Calculated volume per atom and effective hole mass of crystals that contain gallium

The table below lists the volume per atom and effective hole mass of 13 crystals that contain gallium, all of which were calculated with PBEsol in VASP. It should be kept in mind that such calculations cannot tell whether each of these crystals can be made, and several are known only on paper.

```
crystal      structure  volume per atom (Å³)  hole mass (mₑ)
Al2GaSb2As        Imm2                 26.92             0.1
GaIn5P6           P3m1                 24.51             0.1
Ga2In3P5           R3m                 23.25             0.2
Al2Ga3As5        I-4m2                 22.79             0.1
Ga3AlAs4          Amm2                 22.74             0.1
Al2GaInP4           Pm                 21.50             0.3
Al3Ga2AsP4        Imm2                 20.79             0.3
Y2Al2GaN5          R3m                 13.44             2.0
ScGaO3            C2/c                 12.48             2.4
Y2Sc4GaInN8         Pm                 11.91             0.6
LaYGa2O6         I-42m                 11.25             0.8
Ga4InBN6            Cm                 11.03             0.5
Sc3Al2GaN6        C2/m                 10.12             0.3
```

A general tendency emerges from the data, in that a smaller effective hole mass is usually found in crystals with a larger volume per atom. An exception to the trend appears when Y2Al2GaN5 is compared with Sc3Al2GaN6. The volume per atom of Y2Al2GaN5, 13.44 Å³, is larger than that of Sc3Al2GaN6, 10.12 Å³, and still its effective hole mass is larger, 2.0 mₑ against 0.3 mₑ. The 4 crystals that contain nitrogen have a mean volume per atom of 11.62 Å³, while the remaining crystals average 20.69 Å³.